## Table of gap between filled and empty levels, outward shift of the neighbours and maximum shift of a host atom, point defects in crystals that contain cadmium

Below, 10 point defects in crystals that contain cadmium with their gap between filled and empty levels, outward shift of the neighbours and maximum shift of a host atom, each value calculated at the r2SCAN level in VASP 6.6.1.

| crystal | crystal structure | defect | gap between filled and empty levels (eV) | mean outward shift of neighbours (Å) | max. shift of a host atom (Å) |
|---|---|---|---|---|---|
| Zn2CdS3 | P3m1 | S vacancy (next to 3 Cd and 1 Zn), cell of 23 atoms | 1.965 | -0.26 | 0.49 |
| CdTe | zinc blende | Te vacancy, cell of 31 atoms | 1.500 | -0.12 | 0.91 |
| Mg3Zn2CdO6 | P3m1 | Zn-on-Mg antisite (site 2 of 3), cell of 36 atoms | 1.367 | 0.01 | 0.01 |
| CdHgTeSe | Pmm2 | Se vacancy, cell of 31 atoms | 0.868 | -0.07 | 0.90 |
| Cd5Te4S | R3m | Te vacancy (site 4 of 4), cell of 29 atoms | 0.740 | -0.44 | 0.92 |
| CdAg2GeTe4 | I-4 | Ge-on-Cd antisite, cell of 32 atoms | 0.165 | 0.01 | 0.35 |
| CdGeAs2 | I-42d | As-on-Cd antisite, cell of 32 atoms | 0.000 | -0.03 | 0.05 |
| CsCdCl3 | cubic perovskite | Cs vacancy, cell of 39 atoms | 0.000 | 0.08 | 0.08 |
| CdHg2Te2Se | P3m1 | Se-on-Te antisite (next to 1 Cd and 3 Hg), cell of 24 atoms | 0.000 | -0.11 | 0.16 |
| Cd8SeS7 | Cmmm | S vacancy (site 2 of 3), cell of 31 atoms | 0.000 | 0.08 | 0.14 |

There is an inverse tendency between outward shift of the neighbours and maximum shift of a host atom. Where the outward shift of the neighbours is larger, the maximum shift of a host atom is mostly smaller. The Cs vacancy in CsCdCl3 goes against this: its outward shift of the neighbours is larger than that of the Zn-on-Mg antisite in Mg3Zn2CdO6 (0.08 Å against 0.01 Å), yet its maximum shift of a host atom is larger (0.08 Å against 0.01 Å). Another case of this kind concerns the S vacancy in Cd8SeS7 and the As-on-Cd antisite in CdGeAs2. Of the two, the S vacancy in Cd8SeS7 has the larger outward shift of the neighbours, 0.08 Å as opposed to -0.03 Å, whereas its maximum shift of a host atom is larger: 0.14 Å against 0.05 Å for the As-on-Cd antisite in CdGeAs2. The largest maximum shift of a host atom in the table belongs to the Te vacancy in Cd5Te4S (0.92 Å), the smallest to the Zn-on-Mg antisite in Mg3Zn2CdO6 (0.01 Å). Splitting the table, the 5 crystals that contain tellurium average 0.65 Å in maximum shift of a host atom, against 0.15 Å for all others.